For 13 films that contain gallium we calculated the mean nearest-neighbour distance and surface energy with r2SCAN+D3(BJ), using the unnamed code. The results are collected in the table below.

```
crystal,crystal structure,film,mean nearest-neighbour distance (Å),surface energy (J/m²)
Al3GaO6(11-20),R-3,9.8 Å,1.8029,1.957
GaHgSbTe(11-20),R3m,8.9 Å,2.6572,0.406
AlGa2P3(100),Imm2,11.7 Å,2.3321,1.124
GaInO3(10-11),R-3,8.6 Å,1.9143,2.019
ScGaCu2O4(11-20),P-3m1,4.6 Å,1.8480,1.404
InGaZnO4(11-20),R3m,6.6 Å,1.9292,1.396
GaIn2AsP2(010),Cc,18.5 Å,2.4294,0.838
AlGaInAs3(010),Imm2,4.2 Å,2.4280,0.688
Sc4AlGaN6(010),C2/m,4.6 Å,2.0932,3.514
Ga2O3(100),Pbcn,3.7 Å,1.8922,1.638
GaInP2(11-20),P3m1,10.0 Å,2.3836,0.785
GaInAsP(11-20),R3m,12.4 Å,2.4089,0.840
GaAlN2(100),P-4m2,11.0 Å,1.8730,2.522
```

In general, the mean nearest-neighbour distance tends to be smaller where the surface energy is higher. Sc4AlGaN6(010) and ScGaCu2O4(11-20) depart from this pattern: with 3.514 J/m² against 1.404 J/m², Sc4AlGaN6(010) has the higher surface energy, yet its mean nearest-neighbour distance of 2.0932 Å is larger than the 1.8480 Å found for ScGaCu2O4(11-20).